Shortest interatomic distance and density of elemental crystals

The table holds 12 elemental crystals. It lists their shortest interatomic distance and density. The unnamed code was used to compute these with PBEsol.

```
crystal       shortest distance (Å)  density (g/cm³)
Au (fcc)                       2.89             19.2
Hf (hcp)                       3.10             13.7
Ag (hcp)                       2.86             10.7
Ag (Pm-3m)                     2.69              9.3
Cr (Pm-3m)                     2.31              7.0
Fe (diamond)                   2.08              6.7
La (diamond)                   2.84              6.5
Si (Cmcm)                      2.33              2.2
Mg (bcc)                       3.08              1.8
Mg (hcp)                       3.17              1.8
Ca (I4/mmm)                    3.75              1.6
Li (diamond)                   2.55              0.5
```

Au has the highest density in the table, at 19.2 g/cm³. Li has the lowest, at 0.5 g/cm³. In this table, the shortest interatomic distance and the density show no clear relation. A similar shortest interatomic distance does not mean a similar density. Hf and Mg (bcc) show this. Their shortest interatomic distances are 3.10 Å and 3.08 Å, their densities 13.7 g/cm³ and 1.8 g/cm³.